The table below collects the calculated change in volume per atom and distance to the site's neighbours of 13 point defects in crystals that contain antimony, obtained with PET-OMat-S in UPET 0.3.1.

```
crystal      crystal structure                      defect  change in volume (%)  mean distance to neighbours (Å)
Ga3In2Sb5                  R3m  Ge-doped, cell of 30 atoms                  -0.8                            2.721
In7Sb5As2                  R3m                    4.76% Pb                   0.9                            2.923
KBa4Sb3O                  Fmmm   Y-doped, cell of 36 atoms                  -1.9                            2.052
In4SbAs2P                 Amm2                    12.5% Sn                   1.3                            2.805
AlIn2Sb3                 I-4m2  Ge-doped, cell of 30 atoms                   0.6                            2.763
Al2B3Sb5                  Imm2                      20% Te                   1.7                            2.375
AlIn2SbP2                 Imm2  Si-doped, cell of 30 atoms                  -1.9                            2.535
Al8Sb3As3P2               P3m1                    11.1% Ge                   0.0                            2.466
Al2Ga3Sb4As               Imm2                    12.5% Se                  -1.4                            2.618
BiSb                    P2_1/m                      25% Pb                  -2.5                            3.271
Li2AgSb                   Cmcm  Te-doped, cell of 32 atoms                   0.6                            3.064
Al2SbAs                    R3m  Zn-doped, cell of 32 atoms                  -0.1                            2.567
SnSbPS6                     R3  Cd-doped, cell of 36 atoms                  -0.6                            2.757
```

The change in volume per atom ranges from -2.5 % for BiSb with 25% Pb to 1.7 % for Al2B3Sb5 with 20% Te. In this table the change in volume per atom and the distance to the site's neighbours show no clear relation.